### Calculated change in volume per atom, distance to the site's neighbours and substitution energy of point defects in crystals that contain silicon

For 18 point defects in crystals that contain silicon, the table gives the change in volume per atom, distance to the site's neighbours and substitution energy. These are calculated values, obtained with PET-OMat-S in UPET 0.3.1.

```
crystal	crystal structure	defect	change in volume (%)	mean distance to neighbours (Å)	substitution energy (eV)
ZnCdSiGeO6	R3	Al-doped, cell of 40 atoms	-3.5	2.06	-2.30
NbSi2	P6_422	Zr-doped, cell of 27 atoms	1.3	2.77	0.15
Si5Sn3	R3m	As-doped, +1.6% biaxial strain in the (0001) plane, cell of 32 atoms	0.0	2.56	0.16
TiNiSi2	P4/mmm	Sc-doped, cell of 32 atoms	1.2	2.68	0.17
ZrTi3Si8	Amm2	As-doped, cell of 36 atoms	0.6	2.67	0.29
Si2Ge	Cm	Al-doped, cell of 24 atoms	0.7	2.43	0.53
CoNiSi4	R-3m	Ru-doped, cell of 24 atoms	3.1	2.40	0.72
Sr2Ni2SiGe	Pmm2	Al-doped, cell of 24 atoms	0.5	2.44	0.83
ThCr2Si2	I4/mmm	Hf-doped, cell of 25 atoms	-3.0	3.16	0.84
V2CoNiSi2	P-4m2	Cr-doped, cell of 24 atoms	-0.2	2.57	0.95
SiGe5	P3m1	B-doped, cell of 24 atoms	-3.6	2.18	0.95
SiGe	Imm2	S-doped, cell of 30 atoms	0.1	2.50	1.06
Rh3Si2	P-3m1	Fe-doped, cell of 30 atoms	-0.9	2.64	1.23
ZrCo2Si2	I4/mmm	Nb-doped, cell of 25 atoms	-1.1	2.96	1.24
TaSi5C6	P3m1	P-doped, cell of 48 atoms	2.3	2.16	1.34
Pt2Si	I4/mmm	Zn-doped, cell of 24 atoms	0.2	2.71	1.37
V2Si3C5	P3m1	Ga-doped, cell of 40 atoms	1.0	2.01	1.52
Si3GeO8	P2/m	Bi-doped, cell of 48 atoms	4.5	2.09	8.28
```

The distance to the site's neighbours is largest for Hf-doped ThCr2Si2, at 3.16 Å, and smallest for Ga-doped V2Si3C5, at 2.01 Å. The change in volume per atom and the distance to the site's neighbours do not appear to be related in any clear way here. The 6 crystals that contain germanium have a mean distance to the site's neighbours of 2.28 Å, the others one of 2.61 Å.

All defects here are neutral. Their energies are given for atoms exchanged with the pure elements.